## Computed mean nearest-neighbour distance and minimum direct gap across single layers

The table lists the mean nearest-neighbour distance and minimum direct gap of 15 single layers, calculated with PBEsol in SIESTA 5.4.2.

```
crystal,mean nearest-neighbour distance (Å),minimum direct gap (eV)
InCl3,2.55,3.9
CdBr2,2.77,3.6
BiCl3,2.74,3.4
PbIBr,3.10,3.1
ZnSn3O4,2.11,2.8
LuTlAsCl,2.80,2.4
CdSn3O4,2.19,1.8
InSe,2.67,1.7
HfSe2,2.67,1.5
Bi4Se5S,2.88,1.3
Sn3Se5S,2.68,1.2
BiSb3Se6,2.84,1.0
HfSn2Se6,2.70,0.8
ScSnSbTe4,2.99,0.7
Ge2SeS3,2.45,0.3
```

Sorting by minimum direct gap gives no clear order in mean nearest-neighbour distance.